# Fermi velocity and density of states near the Fermi level for a set of crystals of two elements

Here are calculated values for 13 crystals of two elements, covering Fermi velocity and density of states near the Fermi level, obtained with TPSS using Quantum ESPRESSO. Before these calculations, all structures had been relaxed with PBE. The mean atomic mass in the table is not a calculated result but follows directly from the formula.

| crystal | mean Fermi velocity (×10⁵ m/s) | DOS within 0.2 eV of the Fermi level (states/eV per atom) | mean atomic mass (u) |
|---|---|---|---|
| NaS (zinc blende) | 1.156 | 3.0 | 27.52 |
| NaS (P6_3/mmc) | 1.237 | 2.0 | 27.52 |
| WSi2 (fluorite) | 4.617 | 0.8 | 80.00 |
| TcN (NiAs type) | 5.376 | 0.7 | 55.50 |
| TaAl (R-3m) | 4.711 | 0.6 | 103.97 |
| NbMo (Cmmm) | 7.491 | 0.6 | 94.43 |
| NiSi (rock salt) | 8.170 | 0.6 | 43.39 |
| TcN (zinc blende) | 2.194 | 0.6 | 55.50 |
| NiSi (P6_3/mmc) | 7.012 | 0.5 | 43.39 |
| CaSi (NiAs type) | 9.453 | 0.3 | 34.08 |
| YB2 (P6/mmm) | 6.115 | 0.3 | 36.84 |
| TiFe (CsCl type) | 5.013 | 0.2 | 51.86 |
| MgB2 (P6/mmm) | 8.239 | 0.2 | 15.31 |

Looking at the Fermi velocity, the extremes are CaSi at 9.453 ×10⁵ m/s and NaS (zinc blende) at 1.156 ×10⁵ m/s. On the whole, a higher density of states near the Fermi level goes along with a lower Fermi velocity in this set. One pair that goes against the trend is NiSi (rock salt) and TiFe. The density of states near the Fermi level is 0.6 states/eV per atom for NiSi (rock salt) and 0.2 states/eV per atom for TiFe, while the Fermi velocity is 8.170 ×10⁵ m/s and 5.013 ×10⁵ m/s, so the Fermi velocity of NiSi (rock salt) is higher despite its higher density of states near the Fermi level.